## Tabulated minimum direct gap, electron affinity and mean nearest-neighbour distance of films with (11-20) faces

Calculations with PBE, carried out in Quantum ESPRESSO 7.5, provide the minimum direct gap, electron affinity and mean nearest-neighbour distance of the 13 films with (11-20) faces listed below.

| crystal | crystal structure | film | minimum direct gap (eV) | electron affinity (eV) | mean nearest-neighbour distance (Å) |
|---|---|---|---|---|---|
| KScTeS(11-20) | R3m | 6.1 Å | 1.1 | 3.17 | 2.73 |
| Ge3C(11-20) | R3m | 3.7 Å | 0.7 | 4.07 | 2.02 |
| InGaZnO4(11-20) | R3m | 8.4 Å | 1.4 | 4.78 | 1.97 |
| Cs2PdC2(11-20) | P-3m1 | 11.5 Å | 1.5 | 1.16 | 2.16 |
| ScInO3(11-20) | R3c | 8.2 Å | 2.0 | 4.54 | 2.06 |
| SrHfCO(11-20) | R3m | 5.2 Å | 0.5 | 2.49 | 2.23 |
| ZnCdTe2(11-20) | P3m1 | 9.0 Å | 1.7 | 3.68 | 2.69 |
| K2NaCl3(11-20) | P-3m1 | 8.6 Å | 4.4 | 1.62 | 2.91 |
| CaAl2Si2(11-20) | P-3m1 | 4.2 Å | 0.9 | 3.65 | 2.57 |
| SrSb2O6(11-20) | P-31m | 5.4 Å | 2.3 | 4.31 | 1.99 |
| BePdF6(11-20) | R-3 | 4.8 Å | 0.7 | 8.70 | 1.70 |
| MgZnO2(11-20) | R3m | 9.8 Å | 2.0 | 3.67 | 1.94 |
| Na3Li3Bi2(11-20) | P-6m2 | 5.2 Å | 0.4 | 2.65 | 2.93 |

- Of the crystals in the table, Na3Li3Bi2(11-20) has the largest mean nearest-neighbour distance, at 2.93 Å, and BePdF6(11-20) has the smallest, at 1.70 Å.
- The electron affinity tends to decrease as the mean nearest-neighbour distance increases. Crystals whose mean nearest-neighbour distance is larger mostly show a smaller electron affinity.
- This does not hold for KScTeS(11-20) and Cs2PdC2(11-20). The mean nearest-neighbour distance is 2.73 Å for KScTeS(11-20) and 2.16 Å for Cs2PdC2(11-20), whereas the electron affinity is 3.17 eV for KScTeS(11-20) and 1.16 eV for Cs2PdC2(11-20), so that the electron affinity of KScTeS(11-20) is larger.